Below are the distance to the site's neighbours, change in volume per atom and substitution energy of 8 oxygen-doped crystals. They were calculated with SevenNet-l3i5. The program was SevenNet.

| crystal | crystal structure | defect | mean distance to neighbours (Å) | change in volume (%) | substitution energy (eV) |
|---|---|---|---|---|---|
| In3As2N | P3m1 | O-doped, cell of 24 atoms | 2.56 | 4.9 | −3.091 |
| Sc4In3N7 | C2/m | O-doped, cell of 28 atoms | 2.36 | 0.3 | −2.646 |
| Sc3InN4 | Pmmm | O-doped, cell of 32 atoms | 2.36 | 0.1 | −2.833 |
| InN | zinc blende | O-doped, cell of 32 atoms | 2.28 | 0.6 | −2.742 |
| TaN | NiAs type | O-doped, −1.5% biaxial strain in the (0001) plane, cell of 36 atoms | 2.25 | 0.4 | −0.742 |
| TiN | NiAs type | O-doped, cell of 36 atoms | 2.17 | 0.0 | −1.534 |
| Li4RhH4 | I4/m | O-doped, cell of 36 atoms | 1.86 | 1.8 | −2.632 |
| AlF3 | R-3c | O-doped, cell of 32 atoms | 1.84 | 0.5 | 3.714 |

The substitution energy ranges from −3.091 eV for O-doped In3As2N to 3.714 eV for O-doped AlF3. The table shows a tendency. The substitution energy mostly falls as the distance to the site's neighbours grows.

O-doped TaN and O-doped Li4RhH4 go against this tendency. The distance to the site's neighbours of O-doped TaN is larger, at 2.25 Å against 1.86 Å. Yet its substitution energy is higher, at −0.742 eV against −2.632 eV. The mean substitution energy is −2.828 eV for the 4 crystals that contain indium. It is −0.299 eV for all other crystals. Every defect is neutral. The pure elements serve as the source and sink of the exchanged atoms.